The lattice parameter c and volume per atom of crystals of the NiAs type from calculation

The following table gives 8 crystals of the NiAs type together with their lattice parameter c and volume per atom, as obtained from LDA calculations run in VASP. Unlike the other columns, the mean atomic mass needs no calculation of this kind, since it is fixed by the formula.

| crystal | c (Å) | mean atomic mass (u) | volume per atom (Å³) |
|---|---|---|---|
| PdSn | 5.463 | 112.56 | 19.3 |
| CrSb | 5.618 | 86.88 | 18.5 |
| PbS | 7.230 | 119.63 | 25.4 |
| TiS | 6.361 | 39.96 | 14.0 |
| TiO | 5.400 | 31.93 | 9.2 |
| HfSe | 7.323 | 128.73 | 18.3 |
| TiSe | 6.697 | 63.42 | 16.1 |
| TaN | 5.539 | 97.48 | 10.3 |

- At one end of the range is PbS, whose volume per atom is largest in the table at 25.4 Å³, and at the other end is TiO, whose volume per atom is smallest, at 9.2 Å³.
- A larger volume per atom and a higher mean atomic mass tend to go together in these crystals, even if not every crystal fits the pattern.
- PdSn and HfSe are an example that does not fit. Although the volume per atom of PdSn is larger (19.3 Å³, versus 18.3 Å³ for HfSe), its mean atomic mass is lower (112.56 u, versus 128.73 u).
- If we separate out the 3 crystals that contain titanium, their volume per atom averages 13.1 Å³, against 18.4 Å³ for the others.